### Crystals of three elements and their mean nearest-neighbour distance and effective hole mass

The table lists the mean nearest-neighbour distance and effective hole mass of 14 crystals of three elements. All values were calculated with LDA in GPAW.

| crystal | structure | mean nearest-neighbour distance (Å) | hole mass (mₑ) |
|---|---|---|---|
| Li2NiH4 | I4/mmm | 1.6665 | 1.956 |
| Li2PdH4 | I4/mmm | 1.7799 | 1.109 |
| VSbO5 | Amm2 | 1.8112 | 2.461 |
| MoSeS | P-3m1 | 2.4205 | 0.785 |
| Ga2TeSe | P6_3mc | 2.4795 | 0.129 |
| Cd8SeS7 | P3m1 | 2.4950 | 0.328 |
| In2CdS4 | spinel | 2.5176 | 0.905 |
| BiClO | P4/nmm | 2.5328 | 0.987 |
| Al3GaSb4 | P-4m2 | 2.6335 | 0.138 |
| NaLi2P | Heusler | 2.6513 | 0.353 |
| CdPbTe2 | P3m1 | 2.8333 | 0.409 |
| NaCaP | P-62m | 2.8468 | 0.434 |
| NaLi2Sb | Heusler | 2.8830 | 0.238 |
| BaLiBi | P-6m2 | 3.0588 | 0.073 |

The effective hole mass ranges from 0.073 mₑ for BaLiBi to 2.461 mₑ for VSbO5. The effective hole mass and the mean nearest-neighbour distance tend to move in opposite directions. A larger effective hole mass mostly goes with a smaller mean nearest-neighbour distance. Compare NaCaP and Ga2TeSe. NaCaP has a larger effective hole mass, 0.434 mₑ against 0.129 mₑ. Yet its mean nearest-neighbour distance is larger, 2.8468 Å against 2.4795 Å.